The table lists the distance to the site's neighbours and change in volume per atom of 14 point defects in crystals that contain silicon, calculated with PBE in Quantum ESPRESSO 7.5.

```
crystal     crystal structure                      defect  mean distance to neighbours (Å)  change in volume (%)
Si4GeC3                 P-43m                       25% N                           1.9392                 -5.75
ZrSiC2                   P3m1                    16.7% Nb                           2.0775                 -1.42
RuSi                    P2_13                    6.25% Fe                           2.6670                 -0.97
Hf2SiGeO8                 I-4  Ta-doped, cell of 24 atoms                           2.1890                 -0.82
W3Si4Ge2               I4/mmm                      25% Al                           2.6833                 -0.14
Si5Ge                    P3m1  As-doped, cell of 36 atoms                           2.4418                  0.26
Si2GeC                   P3m1                     11.1% N                           2.0759                  0.48
V3Si                    Pm-3n                      25% As                           2.6620                  0.56
RhSi                    P2_13  Ga-doped, cell of 32 atoms                           2.5902                  0.71
Ir2Si3                  P-3m1  Ge-doped, cell of 30 atoms                           2.5737                  0.76
PdPtRu2Si4                 Pm                    12.5% Zn                           2.5878                  0.91
SiGe5N8                    Pm  Ga-doped, cell of 28 atoms                           1.8892                  0.96
Si3N4                    P31c   O-doped, cell of 28 atoms                           1.8340                  1.47
Mo3Si                   Pm-3n  Bi-doped, cell of 32 atoms                           2.8589                  2.43
```

The data give no clear link between the distance to the site's neighbours and the change in volume per atom. The 3 crystals that contain carbon have a mean change in volume per atom of -2.23 %, the others one of 0.56 %.